To get a feel for how such data can be read, we start from a table of 10 crystals of two elements. Their densities of states near the Fermi level were calculated with r2SCAN in VASP. Before these calculations, the crystal structures had already been relaxed with a different method, PBEsol. The mean atomic mass in the table is not a result of the calculations. It follows directly from the chemical formula.

\begin{tabular}{lrr}
\hline
crystal & mean atomic mass (u) & DOS within 0.2 eV of the Fermi level (states/eV per atom) \\
\hline
GaBi (zinc blende) & 139 & 0.06 \\
MoO2 (P4\_2/mnm) & 43 & 0.20 \\
InAu2 (P6\_3/mmc) & 170 & 0.23 \\
Al2Mo (Fmmm) & 50 & 0.53 \\
CuO (P4\_2/mmc) & 40 & 0.55 \\
NbW (Cmme) & 138 & 0.60 \\
TiMo2 (Fmmm) & 80 & 0.95 \\
CuPd3 (Cmmm) & 96 & 1.03 \\
PtIr (Pmmn) & 194 & 1.04 \\
SmCd (CsCl type) & 131 & 3.57 \\
\hline
\end{tabular}

If we sort the table by density of states near the Fermi level, SmCd comes out on top with 3.57 states/eV per atom, and GaBi sits at the bottom with 0.06 states/eV per atom. Knowing the density of states near the Fermi level of a crystal in this table does not tell us much about its mean atomic mass, since the two show no clear relation here.